The following table gives calculated maximum gap near the Fermi level and defect formation energy for 7 zirconium vacancies. The calculations used PBE as implemented in CP2K.

| crystal | crystal structure | defect | max. gap near the Fermi level (eV) | defect formation energy (eV) |
|---|---|---|---|---|
| Zr2HfSnS8 | C2/m | Zr vacancy, cell of 23 atoms | 0.23 | 6.54 |
| Zr2HfS6 | – | Zr vacancy, sheet, cell of 26 atoms | 1.41 | 7.08 |
| ZrSO | P4/nmm | Zr vacancy, cell of 23 atoms | 1.53 | 10.32 |
| ZrHf3O8 | P-4m2 | Zr vacancy, cell of 47 atoms | 3.63 | 15.82 |
| Zr2HfTiO8 | P-42m | Zr vacancy, cell of 23 atoms | 3.48 | 16.54 |
| ZrHfO4 | Pc | Zr vacancy, cell of 23 atoms | 4.26 | 16.59 |
| ZrO2 | Pbcn | Zr vacancy, cell of 23 atoms | 3.56 | 16.60 |

The maximum gap near the Fermi level and the defect formation energy tend to rise together in this table. One departure from the trend concerns the Zr vacancy in ZrHf3O8 and the Zr vacancy in Zr2HfTiO8. The maximum gap near the Fermi level is 3.63 eV for the Zr vacancy in ZrHf3O8 and 3.48 eV for the Zr vacancy in Zr2HfTiO8, while the defect formation energy is 15.82 eV and 16.54 eV respectively, so the defect formation energy of the Zr vacancy in ZrHf3O8 is lower. Of the entries, 3 contain sulfur. Their defect formation energy averages 7.98 eV, against 16.39 eV for the others.

The defects considered carry no charge, and the reference for their energies is exchange of atoms with the pure elements.